Below are 11 crystals that contain aluminium. Their Fermi velocity and density of states near the Fermi level come from calculations with PBE, run in FLEUR MaX-R8.1. The crystal structures were relaxed beforehand with PBEsol, a different method from the one used for these values. The mean atomic mass is not a calculated result. It follows directly from the formula of each crystal.

| crystal | structure | mean Fermi velocity (×10⁵ m/s) | mean atomic mass (u) | DOS within 0.2 eV of the Fermi level (states/eV per atom) |
|---|---|---|---|---|
| AlCoNiPt | Pmmm | 2.358 | 84.92 | 1.011 |
| TaAl2 | P6/mmm | 4.122 | 78.30 | 0.646 |
| AlCd | R-3m | 13.982 | 69.70 | 0.353 |
| AlCuRu | I4mm | 2.954 | 63.87 | 0.976 |
| NbAl2Ru | I-4m2 | 3.743 | 61.98 | 0.532 |
| VAlMo | I4mm | 2.765 | 57.96 | 0.648 |
| Al2CuPd | P-3m1 | 8.414 | 55.98 | 0.445 |
| TiAl2Rh | P-6m2 | 3.337 | 51.19 | 0.813 |
| Al3Ag | Cu3Au type | 12.952 | 47.20 | 0.341 |
| Al2Co | P-3m1 | 4.743 | 37.63 | 0.586 |
| TiAl | P4/mmm | 3.760 | 37.42 | 0.886 |

For the density of states near the Fermi level, the two ends of the range are AlCoNiPt and Al3Ag. AlCoNiPt sits at the top with 1.011 states/eV per atom, and Al3Ag sits at the bottom with 0.341 states/eV per atom. Most crystals with a higher Fermi velocity have a lower density of states near the Fermi level. This is a tendency, not a strict rule. Not every pair fits. Compare TaAl2 (Fermi velocity 4.122 ×10⁵ m/s, density of states near the Fermi level 0.646 states/eV per atom) with NbAl2Ru (Fermi velocity 3.743 ×10⁵ m/s, density of states near the Fermi level 0.532 states/eV per atom). The Fermi velocity is higher for TaAl2, and yet the density of states near the Fermi level is higher. Compare NbAl2Ru with TiAl. With a Fermi velocity of 3.743 ×10⁵ m/s and 3.760 ×10⁵ m/s, the two are close. With a density of states near the Fermi level of 0.532 states/eV per atom and 0.886 states/eV per atom, they are not.